Maximum atomic spin moment and band gap for a set of sheets that contain gallium

In this table, 9 sheets that contain gallium appear with their maximum atomic spin moment and band gap. None of the numbers were measured. All were calculated with PBEsol in GPAW 26.7.0.

```
crystal	max. spin moment of an atom (μB)	band gap (eV)
Ga2Ni2S4BrCl3	0.036	0.000
GaNiS2BrCl	0.044	0.000
GaNiS2Cl2	0.052	0.000
GaNiS2Br2	0.053	0.000
Ga2Ni2S4Br3Cl	0.057	0.000
CrGaS2I2	2.663	0.448
CrGaS2Cl2	2.675	0.224
CrGaS2Br2	2.675	0.369
CrGaBr6	2.699	1.612
```

At the top end of the maximum atomic spin moment range stands CrGaBr6 with 2.699 μB. The bottom end is Ga2Ni2S4BrCl3 with 0.036 μB. On the whole, band gap follows maximum atomic spin moment: where the maximum atomic spin moment is larger, the band gap tends to be larger.

One exception is CrGaS2Cl2: its maximum atomic spin moment is larger than that of CrGaS2I2 (2.675 μB against 2.663 μB), yet its band gap is smaller, at 0.224 eV against 0.448 eV. A close match in maximum atomic spin moment does not mean a close match in band gap. CrGaS2Cl2 has 2.675 μB and CrGaBr6 2.699 μB, yet the band gap is 0.224 eV for the one and 1.612 eV for the other.